**How crystals that contain bismuth compare in band gaps**

For 12 crystals that contain bismuth, we calculate the band gaps with PBE+D4, running the calculations in VASP, and collect the results in the table below. A prior relaxation with PBEsol fixes the crystal structures used here. Unlike the other columns, the mean atomic mass needs no calculation beyond the formula itself.

| crystal | structure | mean atomic mass (u) | band gap (eV) |
|---|---|---|---|
| CsRbBi2F8 | P2/m | 65.7 | 4.665 |
| LaAl2BiO6 | R32 | 49.8 | 2.784 |
| LaIn2BiO6 | R32 | 67.4 | 2.003 |
| BiSeCl | Pnma | 107.8 | 1.548 |
| KBiS2 | R-3m | 78.0 | 1.498 |
| Ga2Cd2BiSbS8 | C2 | 68.0 | 1.002 |
| AlBBiAs | R3m | 80.4 | 0.264 |
| RbBi2 | I4_1/amd | 167.8 | 0.000 |
| Bi2TeO2 | I4/mmm | 115.5 | 0.000 |
| KBi2 | I4_1/amd | 152.4 | 0.000 |
| InBi | P4/nmm | 161.9 | 0.000 |
| K2ZnCdBi2 | P-6m2 | 112.3 | 0.000 |

Crystals with a higher mean atomic mass mostly have a smaller band gap. The trend does not hold for BiSeCl and Ga2Cd2BiSbS8. The mean atomic mass of BiSeCl (107.8 u) exceeds that of Ga2Cd2BiSbS8 (68.0 u), while the band gap of BiSeCl (1.548 eV) is larger than the 1.002 eV of Ga2Cd2BiSbS8.